### Computed Debye temperature and elastic constant C11 for crystals of three elements

All Debye temperature and elastic constant C11 values for the 13 crystals of three elements below were calculated in VASP 6.6.1 at the PBEsol level.

| crystal | structure | elastic Debye temperature (K) | C11 (GPa) |
|---|---|---|---|
| Cd5Te4Se | I-4m2 | 164.1 | 66.7 |
| AlAsO4 | P3_221 | 367.9 | 49.9 |
| Cu3SbTe4 | I-42m | 189.7 | 74.6 |
| Sr4SeS3 | Pm-3m | 315.6 | 118.4 |
| LaHfN2 | R-3m | 484.6 | 349.6 |
| Al3GaSb4 | P-4m2 | 274.0 | 98.2 |
| Cd3BN3 | P4/mmm | 300.6 | 204.4 |
| NbSF2 | P4/mmm | 449.7 | 260.3 |
| NaTaN2 | R-3m | 509.8 | 429.3 |
| Hf2TeN2 | P-3m1 | 354.5 | 266.4 |
| LaCuO3 | cubic perovskite | 521.9 | 341.6 |
| Al3InSb4 | P-4m2 | 253.6 | 91.8 |
| Cs2SnI6 | Fm-3m | 99.0 | 15.5 |

The Debye temperature and the elastic constant C11 tend to rise together: where the Debye temperature is higher, the elastic constant C11 is mostly higher too. The tendency does not hold for every pair. AlAsO4 has the higher Debye temperature (367.9 K against 274.0 K for Al3GaSb4), yet its elastic constant C11 of 49.9 GPa is lower than that of Al3GaSb4, at 98.2 GPa. A mean elastic constant C11 of 312.4 GPa is found for the 4 crystals that contain nitrogen, against 124.1 GPa for all other entries.